Crystals of space group I4/mcm that contain germanium and their calculated formation energies

For 14 crystals of space group I4/mcm that contain germanium, the formation energies were computed at the PBEsol level with GPAW. The results are collected in the table. No calculation is required for the mean atomic mass, which is determined by the formula.

| crystal | formation energy (eV/atom) | mean atomic mass (u) |
|---|---|---|
| Mg2Ge | -0.12 | 40 |
| GeS2 | -0.09 | 46 |
| Ga2Ge | 0.10 | 71 |
| FeGe2 | -0.18 | 67 |
| ZnGeTe2 | 0.12 | 98 |
| CdGeS2 | -0.09 | 62 |
| CuGe2 | 0.10 | 70 |
| W5Ge3 | 0.12 | 142 |
| Al2Ge | 0.09 | 42 |
| Nb5Ge3 | -0.56 | 85 |
| Ta5Ge3 | -0.42 | 140 |
| Mo5Ge3 | -0.19 | 87 |
| Hf2Ge | -0.72 | 143 |
| V5Ge3 | -0.44 | 59 |

The series V5Ge3 -0.44 eV/atom, Nb5Ge3 -0.56 eV/atom, Ta5Ge3 -0.42 eV/atom differs only in one element, taken successively further down its group. No steady trend in the formation energy is seen. For these crystals, the mean atomic mass cannot be judged from the formation energy, as no clear trend is seen.